**Calculated mean nearest-neighbour distance and formation energy for crystals of space group Cm that contain silicon**

Here you will find calculated values of the mean nearest-neighbour distance and formation energy for 11 crystals of space group Cm that contain silicon. The calculations were done with PBE in the unnamed code.

```
crystal	mean nearest-neighbour distance (Å)	formation energy (eV/atom)
WMoSi2Ge2	2.642	-0.198
TiNbSiGe	2.584	-0.412
Si2Ge3Sn3	2.525	0.158
SiGe3Sn2	2.525	0.060
SiGeSn	2.497	0.082
Pd5Pt3Si8	2.449	-0.597
Si5Ge3	2.396	0.108
Si8Ge2SnC	2.251	0.203
SiGeC	1.853	0.381
La2SiGeO7	1.826	-2.850
ZnSiO3	1.751	-1.948
```

- SiGeC has the highest formation energy in this set, 0.381 eV/atom, while La2SiGeO7 has the lowest, -2.850 eV/atom.
- The formation energy does not follow the mean nearest-neighbour distance in any clear way here.
- The mean nearest-neighbour distance hardly separates SiGeC (1.853 Å) from La2SiGeO7 (1.826 Å), whereas the formation energy does: 0.381 eV/atom for SiGeC and -2.850 eV/atom for La2SiGeO7.